The table below gives the defect formation energy and maximum atomic spin moment of 14 point defects in crystals that contain phosphorus. All values were calculated with r2SCAN in GPAW 26.7.0.

| crystal | crystal structure | defect | defect formation energy (eV) | max. spin moment of an atom (μB) |
|---|---|---|---|---|
| Al5AsP4 | Imm2 | P vacancy (site 1 of 2), cell of 29 atoms | 4.7 | 0.1 |
| B2AsP | P-4m2 | As vacancy, cell of 31 atoms | 5.4 | 0.0 |
| FeP2 | Pnnm | P vacancy, cell of 23 atoms | 3.4 | 0.3 |
| In4AsP3 | P-43m | In-on-As antisite, cell of 32 atoms | 2.9 | 0.2 |
| InBSbP | R3m | P vacancy, cell of 27 atoms | 1.9 | 0.1 |
| Al5InAs5P | Cm | As vacancy (site 1 of 5), cell of 35 atoms | 3.9 | 0.1 |
| AlInP2 | P-4m2 | P vacancy (next to 4 Al), cell of 31 atoms | 4.6 | 0.1 |
| Al3As2P | I-4m2 | Al-on-As antisite, cell of 30 atoms | 4.3 | 0.2 |
| Al2AsP | R3m | P vacancy, cell of 27 atoms | 4.9 | 0.1 |
| K4ZnP2 | R-3m | Zn vacancy, cell of 27 atoms | 2.1 | 0.0 |
| Al4SbAs2P | Pm | P vacancy, cell of 31 atoms | 4.7 | 0.1 |
| Ba2TlPCl2 | P-6m2 | Tl-on-Ba antisite, cell of 24 atoms | 2.1 | 0.1 |
| PtP2 | Pa-3 | P vacancy, cell of 23 atoms | 3.7 | 0.3 |
| AlIn3P4 | P-43m | P interstitial, cell of 33 atoms | 3.1 | 0.2 |

We see no clear connection between the defect formation energy and the maximum atomic spin moment of these crystals. The defect formation energy ranges from 1.9 eV for the P vacancy in InBSbP to 5.4 eV for the As vacancy in B2AsP. If we separate the 7 crystals that contain arsenic from the rest, their mean defect formation energy is 4.4 eV, against 3.0 eV for the rest. The defects are neutral, and their energies are for atoms exchanged with the pure elements.